### Computed band gaps for a set of crystals that contain cadmium

Using PW91 calculations run in SIESTA, the band gaps were determined for 12 crystals that contain cadmium. The results are shown below. The crystal structures were not relaxed with the method used for the properties but, in a preceding step, with r2SCAN. Unlike the other columns, the mean atomic mass does not come from the calculations. It is fixed by the formula of each crystal.

| crystal | band gap (eV) | mean atomic mass (u) |
|---|---|---|
| K2CdSe2O6 (R-3m) | 3.79 | 40.4 |
| Rb2CdSe2O6 (R-3m) | 3.78 | 48.8 |
| Cs2CdSe2O6 (R-3m) | 3.66 | 57.5 |
| Na2CdSe2O6 (R-3m) | 3.66 | 37.5 |
| Tl2CdSe2O6 (R-3m) | 3.02 | 70.5 |
| ZnCd7Se8 (P3m1) | 0.72 | 92.8 |
| Cr2CdS4 (spinel) | 0.62 | 49.2 |
| MgCdHg2Te4 (Pmm2) | 0.42 | 131.0 |
| MgCd3O4 (P3m1) | 0.21 | 53.2 |
| Cd7Pt3 (Im-3m) | 0.00 | 137.2 |
| CdPb2Te2Se (I4mm) | 0.00 | 143.5 |
| Cd2TeSe (R-3m) | 0.00 | 107.8 |

- On the whole, the mean atomic mass runs against the band gap, with crystals of larger band gap mostly showing a lower mean atomic mass.
- A counterexample is provided by ZnCd7Se8, whose band gap of 0.72 eV is larger than the 0.21 eV of MgCd3O4, while its mean atomic mass of 92.8 u is higher than that of MgCd3O4, which is 53.2 u.
- For the 6 crystals that contain oxygen, the band gap averages 3.02 eV. The remaining entries average 0.29 eV.